On the density and mean nearest-neighbour distance of crystals that contain barium

We calculated the density and mean nearest-neighbour distance of 9 crystals that contain barium with HSE06, using the unnamed code, and the results are given below.

\begin{tabular}{lrr}
\hline
crystal & density (g/cm³) & mean nearest-neighbour distance (Å) \\
\hline
BaSrO4 (Cmmm) & 5.205 & 1.86 \\
BaPd4O8 (R-3m) & 5.509 & 2.07 \\
Ba2ZrGeO6 (P4/mmm) & 6.638 & 2.13 \\
Ba3Ti2SnO9 (P-3m1) & 6.544 & 2.15 \\
Ba2TiTaO6 (Fm-3m) & 7.572 & 2.18 \\
Ba2HfTaO6 (Fm-3m) & 8.625 & 2.21 \\
BaZrO3 (I4/mcm) & 6.235 & 2.26 \\
BaSrCu2Ge6 (Amm2) & 6.314 & 2.69 \\
Ba2Fe2Se2Cl2O (I4/mmm) & 5.169 & 2.69 \\
\hline
\end{tabular}

Across the table, the mean nearest-neighbour distance gave no clear indication of the density. Some of these crystals exist only on paper, and the calculations did not show whether all of them can be made.